Calculated minimum direct gaps for a set of crystals of three elements

Here we give the minimum direct gaps for 14 crystals of three elements. These are calculated values, obtained with PBE+D3 in GPAW 26.7.0. Before these calculations, all structures were relaxed with a different method, r2SCAN. Mean atomic masses were not computed in this study but derived from the formulas.

| crystal | minimum direct gap (eV) | mean atomic mass (u) |
|---|---|---|
| BPO4 (I-4) | 7.84 | 17.6 |
| CaCO3 (R-3c) | 5.20 | 20.0 |
| SiGeO4 (Pmma) | 4.11 | 27.5 |
| SiGeO4 (C222_1) | 4.51 | 27.5 |
| CaGeO3 (R-3c) | 3.04 | 32.1 |
| MgZn2O3 (Imm2) | 1.51 | 33.8 |
| LiCuCl2 (R-3m) | 1.75 | 35.3 |
| Al4SbP3 (Amm2) | 0.54 | 40.3 |
| LiAgCl2 (R-3m) | 2.89 | 46.4 |
| LiZnSb (P6_3mc) | 0.46 | 64.7 |
| LiAuCl2 (R-3m) | 1.42 | 68.7 |
| MgSnAs2 (I-42d) | 0.55 | 73.2 |
| KBiS2 (R-3m) | 1.80 | 78.0 |
| BiSI (Pnma) | 1.82 | 122.6 |

At the two ends of the minimum direct gap range stand BPO4, at the top with 7.84 eV, and LiZnSb, at the bottom with 0.46 eV. In this set, a larger minimum direct gap generally comes with a lower mean atomic mass, although the relation is not strict.

The rule does not hold for every pair. Although BiSI has the larger minimum direct gap (1.82 eV, compared with 0.54 eV for Al4SbP3), its mean atomic mass of 122.6 u is higher than the 40.3 u of Al4SbP3. Although the minimum direct gap of KBiS2 (1.80 eV) is close to that of BiSI (1.82 eV), their mean atomic mass differs clearly, at 78.0 u and 122.6 u. The 6 crystals that contain oxygen have a mean minimum direct gap of 4.37 eV, compared with 1.40 eV for the rest.